A table of point defects in crystals that contain gallium and their maximum shift of a host atom and outward shift of the neighbours

Below are calculated maximum shift of a host atom and outward shift of the neighbours for 11 point defects in crystals that contain gallium. The calculations used PBEsol and ran in VASP.

| crystal | crystal structure | defect | max. shift of a host atom (Å) | mean outward shift of neighbours (Å) |
|---|---|---|---|---|
| GaAlN2 | Cm | Ga vacancy (site 1 of 3), cell of 23 atoms | 0.21 | 0.2 |
| AlGaInAs3 | Cm | In-on-As antisite (site 3 of 6), cell of 24 atoms | 0.23 | 0.1 |
| Ga2SbAs | P-4m2 | As-on-Ga antisite, cell of 32 atoms | 0.22 | 0.1 |
| AlGaO3 | R-3 | Ga-on-Al antisite, cell of 40 atoms | 0.07 | 0.1 |
| GaP | zinc blende | P-on-Ga antisite, cell of 32 atoms | 0.04 | 0.0 |
| Al2GaAsP2 | P3m1 | Ga-on-As antisite, cell of 24 atoms | 0.12 | 0.0 |
| TiAlGa | I4_1md | Ti vacancy (next to 6 Al, 4 Ga and 2 Ti), cell of 23 atoms | 0.09 | 0.0 |
| KGa3 | I-4m2 | K vacancy (19-fold site), cell of 23 atoms | 0.68 | -0.1 |
| AlGa4P5 | R3m | Ga vacancy (site 1 of 4), cell of 39 atoms | 0.19 | -0.1 |
| AlGaIn2N4 | I-4 | Al-on-In antisite (site 1 of 2), cell of 32 atoms | 0.20 | -0.2 |
| Al6GaSb2As5 | R3m | Al vacancy (site 2 of 6), cell of 41 atoms | 0.44 | -0.4 |

In this set, the outward shift of the neighbours does not track the maximum shift of a host atom. The two seem unrelated. The maximum shift of a host atom ranges from 0.04 Å for the P-on-Ga antisite in GaP up to 0.68 Å for the K vacancy in KGa3.